The band gaps shown below were computed for 8 crystals of three elements using rSCAN in GPAW. Structural relaxation had been carried out beforehand with LDA, and these structures were used without change. The mean atomic mass simply reflects the formula of each crystal and is not a calculated result.

```
crystal          mean atomic mass (u)  band gap (eV)
K2BrCl (R-3m)                    48.4          5.480
Si3SnO8 (R3m)                    27.6          3.980
TiSi3C4 (P3m1)                   22.5          1.326
K5SeCl3 (P-62m)                  42.3          1.117
BeGeAs2 (R3m)                    57.9          0.000
HfVSi2 (Pmn2_1)                  71.4          0.000
ZrHfC2 (P4/mmm)                  73.4          0.000
WSiGe (Cmcm)                     94.9          0.000
```

In most cases, a crystal with a higher mean atomic mass than another has a smaller band gap. An example of an exception is provided by K2BrCl and TiSi3C4. The mean atomic mass is higher for K2BrCl (48.4 u) than for TiSi3C4 (22.5 u), but the band gap is larger for K2BrCl, at 5.480 eV against 1.326 eV.